**Table of minimum direct gap, electron affinity and ionisation energy for films with (100) faces**

For 12 films with (100) faces the minimum direct gap, electron affinity and ionisation energy were computed with AM05, using SIESTA 5.4.2, and the results are listed below. Before these calculations, the structures had been relaxed with a different method, PBEsol.

```
crystal,crystal structure,film,minimum direct gap (eV),electron affinity (eV),ionisation energy (eV)
SiO2(100),rutile,6.3 Å,4.5,4.17,8.7
Cd3Te2Se(100),I-4m2,9.0 Å,1.5,3.71,5.2
GaIn2As3(100),Imm2,6.3 Å,0.9,4.40,4.8
MgSiN2(100),Pna2_1,13.2 Å,2.4,2.23,4.6
HfTiO4(100),P2_1,4.9 Å,2.8,4.50,7.2
In5BiSb4(100),Imm2,7.0 Å,0.4,4.15,4.3
AlGaInSb3(100),Imm2,8.9 Å,0.7,3.71,4.4
ZnSiN2(100),Pna2_1,5.2 Å,2.7,3.06,5.5
BaCaZr2O6(100),Imm2,11.7 Å,3.9,1.41,5.2
Zn2CdSeS2(100),Imm2,3.9 Å,2.7,3.09,5.8
HfO2(100),Pca2_1,5.2 Å,4.1,3.13,7.2
MgZn2S3(100),I-4m2,5.8 Å,2.8,3.25,5.9
```

- The largest minimum direct gap in the table belongs to SiO2(100) (4.5 eV), and the smallest to In5BiSb4(100) (0.4 eV).
- In most cases, a crystal whose minimum direct gap is larger also has an ionisation energy that is higher.
- BaCaZr2O6(100) goes against this. Its minimum direct gap is larger than that of Zn2CdSeS2(100) (3.9 eV against 2.7 eV), yet its ionisation energy is lower (5.2 eV against 5.8 eV).
- Among the crystals, 3 contain indium. Their average minimum direct gap is 0.7 eV, against 3.0 eV for the rest of the table.